### Effective hole mass, minimum direct gap, density and formation energy of crystals that contain zinc

VASP calculations at the PBEsol level gave the effective hole mass, minimum direct gap, density and formation energy of the 13 crystals that contain zinc listed here.

| crystal | hole mass (mₑ) | minimum direct gap (eV) | density (g/cm³) | formation energy (eV/atom) |
|---|---|---|---|---|
| TaNbZnO6 (P4_2nm) | 1.87 | 2.50 | 7.02 | -2.54 |
| ZnPbS2 (Pmmn) | 0.30 | 1.06 | 6.72 | -0.49 |
| ZnCdSiO4 (Pmc2_1) | 1.33 | 1.54 | 6.41 | -1.84 |
| Zn6Te3Se2S (Pm) | 0.21 | 0.90 | 5.46 | -0.53 |
| ZnHgSiSe2S2 (P-4) | 0.57 | 1.39 | 5.38 | -0.47 |
| BaZn2P2 (P-3m1) | 0.21 | 0.80 | 5.13 | -0.67 |
| Zn6TeSe3S2 (Pm) | 0.26 | 0.90 | 5.12 | -0.64 |
| Zn4CdSe3S2 (R3m) | 0.25 | 1.19 | 5.05 | -0.68 |
| ZnCdSi2As4 (I-4) | 0.15 | 0.82 | 4.91 | -0.12 |
| ZnAlInTe2S2 (C2) | 0.29 | 0.94 | 4.65 | -0.56 |
| CdZnS2 (R3m) | 0.33 | 1.27 | 4.58 | -0.69 |
| CaZnHgS3 (P3m1) | 0.48 | 0.75 | 4.50 | -0.88 |
| MgZn2S3 (Imm2) | 0.45 | 2.43 | 3.42 | -1.00 |

The largest effective hole mass belongs to TaNbZnO6, the smallest to ZnCdSi2As4. Where the minimum direct gap is larger, the effective hole mass is mostly larger as well. Compare Zn4CdSe3S2 and CaZnHgS3: the minimum direct gap is 1.19 eV against 0.75 eV, the effective hole mass 0.25 mₑ against 0.48 mₑ, so Zn4CdSe3S2 combines a larger minimum direct gap with an effective hole mass that is smaller. Mean effective hole mass: 0.35 mₑ for the 9 crystals that contain sulfur, 0.89 mₑ for the rest.